Computed maximum atomic spin moment, density of states near the Fermi level and degree of spin polarisation near the Fermi level of crystals that contain oxygen

Below are the maximum atomic spin moment, density of states near the Fermi level and degree of spin polarisation near the Fermi level of 8 crystals that contain oxygen. None of these numbers are measured. They come from revPBE calculations done in Quantum ESPRESSO. Before these calculations, the structures had been relaxed with a different method, PBEsol.

| crystal | max. spin moment of an atom (μB) | DOS within 0.2 eV of the Fermi level (states/eV per atom) | degree of spin polarisation (%) |
|---|---|---|---|
| Fe2O3 (R-3c) | 0.870 | 0.794 | 98.89 |
| BaSrRu2O6 (P4/mmm) | 0.957 | 0.455 | 1.11 |
| NiCuSn2O6 (R3) | 1.611 | 0.421 | 99.03 |
| CaCoO3 (cubic perovskite) | 1.787 | 0.656 | 76.42 |
| Sr2VMnO6 (P4/mmm) | 2.489 | 0.209 | 27.08 |
| Sr2CrCuO4 (P4/mmm) | 2.612 | 0.318 | 72.65 |
| Sr2CrAgO4 (P4/mmm) | 2.817 | 0.239 | 77.03 |
| SrMn2O3 (Cmmm) | 2.855 | 0.366 | 34.52 |

Of all the entries, Fe2O3 comes out with the highest density of states near the Fermi level (0.794 states/eV per atom) and Sr2VMnO6 with the lowest (0.209 states/eV per atom). On the whole, the density of states near the Fermi level goes down as the maximum atomic spin moment goes up: where the maximum atomic spin moment is larger, the density of states near the Fermi level is usually lower.

SrMn2O3 goes against this. Its maximum atomic spin moment is larger than that of Sr2VMnO6 (2.855 μB against 2.489 μB), yet its density of states near the Fermi level is higher (0.366 states/eV per atom against 0.209 states/eV per atom). Among the crystals, 5 contain strontium. Their average density of states near the Fermi level is 0.317 states/eV per atom, against 0.624 states/eV per atom for the rest of the table.